I computed minimum direct gaps for 7 crystals of space group Fm-3m with PBE+rVV10L, using VASP 6.6.1. The results are in the table. Before computing the values, I relaxed the structures with r2SCAN. Unlike the other columns, the mean atomic mass needs no calculation. The formula gives it.

```
crystal    minimum direct gap (eV)  mean atomic mass (u)
Ag2SnBr6                     0.711                  90.4
K2SnBr6                      1.186                  75.1
Sr2HfPbO6                    2.601                  65.7
Ba2ZrHfO6                    3.376                  64.0
Sr2HfSnO6                    4.022                  56.8
Sr2HfGeO6                    4.571                  52.2
Ca2ZrHfO6                    3.494                  44.6
```

- The minimum direct gap ranges from 0.711 eV for Ag2SnBr6 to 4.571 eV for Sr2HfGeO6.
- Crystals with a larger minimum direct gap mostly have a lower mean atomic mass.
- Sr2HfSnO6 and Ca2ZrHfO6 go against this. Sr2HfSnO6 has the larger minimum direct gap (4.022 eV against 3.494 eV), yet its mean atomic mass is higher: 56.8 u against 44.6 u.
- The minimum direct gap decreases steadily along Sr2HfGeO6 4.571 eV, Sr2HfSnO6 4.022 eV, Sr2HfPbO6 2.601 eV, where only one element changes, down its group.